Calculation record: change in volume per atom, maximum gap near the Fermi level and distance to the site's neighbours of point defects in crystals that contain tin

The table lists the calculated change in volume per atom, maximum gap near the Fermi level and distance to the site's neighbours of 12 point defects in crystals that contain tin. All values were obtained with r2SCAN in VASP.

\begin{tabular}{lrrrrr}
\hline
crystal & crystal structure & defect & change in volume (\%) & max. gap near the Fermi level (eV) & mean distance to neighbours (Å) \\
\hline
Mg4SiSnO8 & F-43m & Al-doped, cell of 28 atoms & 0.42 & 3.50 & 1.9629 \\
SiGe2SnO8 & Imm2 & Al-doped, cell of 36 atoms & -0.14 & 2.90 & 1.9198 \\
MgSnB2O6 & R-3 & 25\% Si & 7.57 & 2.58 & 1.5694 \\
Si2Ge3SnN8 & Pm & In-doped, cell of 28 atoms & 3.30 & 2.17 & 2.0279 \\
GeSnO4 & Cmmm & 12.5\% Ta & 2.45 & 1.80 & 1.9996 \\
SnO2 & P4\_2/mnm & Te-doped, cell of 24 atoms & 2.35 & 1.18 & 2.1414 \\
BeSnAs2 & I-42d & Al-doped, cell of 32 atoms & -1.53 & 0.99 & 2.4716 \\
SnC & P6\_3mc & 6.25\% B & 0.89 & 0.82 & 2.2106 \\
SiSn & P3m1 & 8.33\% Al & 0.77 & 0.50 & 2.6385 \\
Si2Sn & I-4m2 & Al-doped, cell of 30 atoms & -1.16 & 0.39 & 2.4485 \\
ZnSnSb2 & I-42d & Al-doped, cell of 32 atoms & -1.45 & 0.29 & 2.6864 \\
ZnSnAs2 & I-42d & 6.25\% S & 0.30 & 0.22 & 2.5484 \\
\hline
\end{tabular}

Of all entries, Al-doped ZnSnSb2 has the largest distance to the site's neighbours (2.6864 Å) and MgSnB2O6 with 25% Si the smallest distance to the site's neighbours (1.5694 Å). In most cases, a larger maximum gap near the Fermi level goes with a smaller distance to the site's neighbours. Compared with MgSnB2O6 with 25% Si, Al-doped Mg4SiSnO8 has a larger maximum gap near the Fermi level (3.50 eV against 2.58 eV) but a distance to the site's neighbours that is larger (1.9629 Å against 1.5694 Å). This pair runs against the tendency. The mean distance to the site's neighbours is 1.9186 Å among the 5 crystals that contain oxygen and 2.4331 Å among the others.